### Crystals that contain phosphorus: mean nearest-neighbour distance, density, formation energy and Young's modulus

For 18 crystals that contain phosphorus, mean nearest-neighbour distance, density, formation energy and Young's modulus were calculated with PET-OMat-S, using UPET. The results are collected below.

| crystal | structure | mean nearest-neighbour distance (Å) | density (g/cm³) | formation energy (eV/atom) | Young's modulus (GPa) |
|---|---|---|---|---|---|
| TaNbAsP | Pmm2 | 2.5646 | 9.3 | -0.767 | 254 |
| TaNb3As2P2 | Cm | 2.5680 | 8.2 | -0.794 | 247 |
| Ta3Nb3As5P | Cm | 2.5998 | 9.7 | -0.648 | 238 |
| Ta4P3C | Pm-3m | 2.4680 | 11.4 | -0.243 | 211 |
| CeFeCoP2 | I-4m2 | 2.3746 | 7.0 | -1.006 | 143 |
| Th3YP8 | Pm | 2.7403 | 6.8 | -1.061 | 141 |
| Sc3B5P8 | Pm | 2.0614 | 3.0 | -0.401 | 127 |
| Al5AsP4 | I-4 | 2.3935 | 2.6 | -0.598 | 115 |
| Al7As6P | Imm2 | 2.4541 | 3.4 | -0.499 | 102 |
| Al3In2P5 | R3m | 2.4128 | 3.4 | -0.443 | 99 |
| Al5Sb2As2P | Cm | 2.4936 | 3.7 | -0.345 | 90 |
| Ga3SbAsP | Pmm2 | 2.4955 | 4.9 | -0.251 | 89 |
| Au4SnPbP4 | Amm2 | 2.4137 | 9.6 | -0.161 | 69 |
| In3AsP2 | P4mm | 2.5995 | 5.8 | -0.022 | 69 |
| Na2TaNbP4 | C2/m | 2.6342 | 4.7 | -0.502 | 62 |
| Ni8PI | P-4 | 2.2147 | 8.3 | 0.093 | 59 |
| In3Sb2P | P3m1 | 2.7254 | 5.2 | -0.105 | 53 |
| Na3AsP2H18 | P-3m1 | 1.6587 | 1.7 | 0.124 | 18 |

- At 254 GPa, the Young's modulus of TaNbAsP is the highest in the table. At 18 GPa, that of Na3AsP2H18 is the lowest.
- For most crystals, the higher the Young's modulus, the lower the formation energy.
- Compare Ta4P3C and Na2TaNbP4. With 211 GPa, the Young's modulus of Ta4P3C is higher than the 62 GPa of Na2TaNbP4, yet its formation energy, -0.243 eV/atom, is higher than -0.502 eV/atom.
- Crystals that contain tantalum, 5 in number, average 202 GPa in Young's modulus, compared with 90 GPa for the rest.

These results do not establish that all of the crystals can be synthesized, and some exist only as calculated structures.